This table contains 7 sheets that contain zirconium together with their energy above the bulk, layer spacing, mean nearest-neighbour distance and band gap, each calculated with rev-vdW-DF2 as implemented in CP2K.

| crystal | energy above the bulk (J/m²) | layer spacing (Å) | mean nearest-neighbour distance (Å) | band gap (eV) |
|---|---|---|---|---|
| ZrBr | 0.32 | 9.4028 | 2.7877 | 0.000 |
| ZrPtP2F2 | 0.29 | 6.6621 | 2.1628 | 0.000 |
| ZrHf3Se8 | 0.37 | 6.2310 | 2.6827 | 0.459 |
| ZrHfSe4 | 0.37 | 6.2162 | 2.6854 | 0.417 |
| ZrHf3S8 | 0.44 | 5.7656 | 2.5350 | 1.119 |
| ZrHfS4 | 0.43 | 5.7614 | 2.5387 | 1.059 |
| ZrHfO4 | 0.31 | 4.5930 | 2.0940 | 4.385 |

Crystals with a larger layer spacing tend to have a smaller band gap, although not without exception. An exception is ZrHf3Se8: its layer spacing is larger than that of ZrHfSe4 (6.2310 Å against 6.2162 Å), yet its band gap is larger (0.459 eV against 0.417 eV).